For 14 point defects in crystals that contain oxygen, the maximum atomic spin moment and gap between filled and empty levels were calculated with r2SCAN+rVV10 using the unnamed code, and the results are collected below. Lattice parameters and atomic positions were fixed at the values from a PBEsol relaxation.

| crystal | crystal structure | defect | max. spin moment of an atom (μB) | gap between filled and empty levels (eV) |
|---|---|---|---|---|
| TiNi4GeO8 | F-43m | 12.5% N | 1.605 | 0.00 |
| ZnO | P4_2/mnm | P-doped, +3% biaxial strain in the (001) plane, cell of 32 atoms | 0.229 | 0.00 |
| SiO2 | P6_322 | Al-doped, cell of 36 atoms | 0.139 | 0.00 |
| Ti2CoNiO6 | R3 | Co-on-Ti antisite (site 1 of 2), cell of 40 atoms | 2.619 | 0.00 |
| ZnSi2SnO7 | C2 | Sb-doped, cell of 33 atoms | 0.160 | 0.02 |
| GaInO3 | Cm | Ga vacancy (4-fold site), cell of 29 atoms | 0.679 | 0.24 |
| Sc2Si2O7 | C2/m | Sc vacancy, cell of 32 atoms | 0.463 | 0.28 |
| HfTiO4 | C2/m | H interstitial, cell of 37 atoms | 0.455 | 0.34 |
| SrSc2ZrO6 | Pmc2_1 | Sc vacancy, cell of 39 atoms | 0.675 | 0.39 |
| ZrO2 | P4_2/mnm | Zr vacancy, cell of 23 atoms | 1.058 | 0.49 |
| Si2GeSnO8 | C2 | Sb-doped, cell of 48 atoms | 0.206 | 1.11 |
| LuScSi2O7 | C2 | Si vacancy, cell of 32 atoms | 0.930 | 1.16 |
| Li3AsO4 | Pmn2_1 | N-doped, cell of 32 atoms | 0.573 | 1.50 |
| ScAl3O6 | R3 | N-doped, cell of 40 atoms | 0.597 | 1.87 |

For the 4 crystals that contain scandium, the mean gap between filled and empty levels comes to 0.93 eV. The other crystals average 0.37 eV. Knowing the gap between filled and empty levels of a crystal here says little about its maximum atomic spin moment.